Calculations were carried out with SIESTA at the AM05 level for 12 crystals of three elements. The Fermi velocity and density of states near the Fermi level obtained are listed below. Structural relaxation had been performed with PBEsol before the calculations reported here. Unlike the other quantities, the mean atomic mass follows from the composition alone and was not obtained from the calculations.

```
crystal  structure  mean Fermi velocity (×10⁵ m/s)  DOS within 0.2 eV of the Fermi level (states/eV per atom)  mean atomic mass (u)
Zn2TeSe      P-6m2                           5.371                                                      0.197                    84
RbMnTe2      I-4m2                           3.892                                                      0.399                    99
HfTaSi2       Pmmm                           6.021                                                      0.493                   104
TaVSi2        Pmm2                           4.357                                                      0.503                    72
MnFeTe2      P-3m1                           3.364                                                      0.556                    91
CrCo2Si    Heusler                           1.727                                                      0.620                    49
ZrNbNi2         Pm                           1.901                                                      1.086                    75
LuRu2Sn    Heusler                           2.670                                                      1.176                   124
Co2NiCu     I4/mmm                           2.637                                                      1.178                    60
CoNiPt2       Pmmm                           3.127                                                      1.185                   127
Fe2TeSe      P-6m2                           1.978                                                      1.241                    80
Co2NiAg     I4/mmm                           2.521                                                      1.331                    71
```

Crystals with a higher Fermi velocity tend to have a lower density of states near the Fermi level. CoNiPt2 goes against this: its Fermi velocity is higher than that of CrCo2Si (3.127 ×10⁵ m/s against 1.727 ×10⁵ m/s), yet its density of states near the Fermi level is higher (1.185 states/eV per atom against 0.620 states/eV per atom).

The extremes of the Fermi velocity are given by HfTaSi2 with 6.021 ×10⁵ m/s at the upper end and by CrCo2Si with 1.727 ×10⁵ m/s at the lower end. A mean Fermi velocity of 2.503 ×10⁵ m/s is obtained for the 4 crystals that contain cobalt, compared with 3.694 ×10⁵ m/s for the rest.